# Crystals of two elements: calculated basal-plane phonon-limited resistivity at 300 K and Young's modulus

Using the unnamed code with r2SCAN, we calculated the basal-plane phonon-limited resistivity at 300 K and Young's modulus of 9 crystals of two elements, and the results are collected in the table.

| crystal | basal-plane phonon-limited resistivity at 300 K (μΩ cm) | Young's modulus (GPa) |
|---|---|---|
| Li2F (CdI2 type) | 5.26 | 42.8 |
| AlAg (P-3m1) | 7.78 | 80.6 |
| NbGe2 (P6_222) | 66.88 | 282.8 |
| NbC (NiAs type) | 56.56 | 352.2 |
| CuO (P4_2/mmc) | 47.77 | 69.1 |
| Ta2Ni (I4/mcm) | 48.03 | 259.9 |
| TaNi3 (I4/mmm) | 8.83 | 270.7 |
| AlRu (NiAs type) | 22.54 | 281.2 |
| TiW2 (CdI2 type) | 15.26 | 234.4 |

Among all entries, NbGe2 shows the highest basal-plane phonon-limited resistivity at 300 K (66.88 μΩ cm) and Li2F the lowest (5.26 μΩ cm). Sorting by Young's modulus shows a tendency: the higher the Young's modulus, the higher the basal-plane phonon-limited resistivity at 300 K, with some departures. Consider TaNi3 and CuO. Although the Young's modulus of TaNi3 is higher (270.7 GPa against 69.1 GPa), its basal-plane phonon-limited resistivity at 300 K is lower: 8.83 μΩ cm against 47.77 μΩ cm.